Crystals of two elements: densities of states near the Fermi level

I run r2SCAN calculations in the unnamed plane-wave code for 14 crystals of two elements, and the table shows the resulting densities of states near the Fermi level. The geometries are those relaxed with PBE, a separate step with another method. The mean atomic mass is not a calculated result. It follows from the formula alone.

| crystal | structure | mean atomic mass (u) | DOS within 0.2 eV of the Fermi level (states/eV per atom) |
|---|---|---|---|
| Zr3Au | Pm-3n | 118 | 0.9 |
| Ca3Hg2 | P4/mbm | 104 | 0.8 |
| Ta3W4 | R3 | 183 | 0.7 |
| TaNi3 | Pmmn | 89 | 0.6 |
| Ta2Mo3 | Fmmm | 130 | 0.6 |
| MgIn5 | P-62m | 100 | 0.5 |
| WAs2 | C2/m | 111 | 0.4 |
| WB | I4_1/amd | 97 | 0.3 |
| NbSi2 | Fddd | 50 | 0.3 |
| ZrGa3 | I4/mmm | 75 | 0.2 |
| PtSi | Pnma | 112 | 0.2 |
| HfSi2 | Cmcm | 78 | 0.2 |
| CaGa2 | P6_3/mmc | 60 | 0.1 |
| Si3Sn2 | Imm2 | 64 | 0.1 |

On the whole, the density of states near the Fermi level rises with the mean atomic mass: where the mean atomic mass is higher, the density of states near the Fermi level tends to be higher too. PtSi and TaNi3 go against this: PtSi has the higher mean atomic mass (112 u against 89 u), yet its density of states near the Fermi level is lower, 0.2 states/eV per atom against 0.6 states/eV per atom. I find the same kind of exception when I compare Ta2Mo3 with Ca3Hg2. With 130 u against 104 u, Ta2Mo3 has the higher mean atomic mass, and still its density of states near the Fermi level is lower: 0.6 states/eV per atom, where Ca3Hg2 gives 0.8 states/eV per atom. The crystals that contain silicon (4 of them) have a mean density of states near the Fermi level of 0.2 states/eV per atom, the others one of 0.5 states/eV per atom.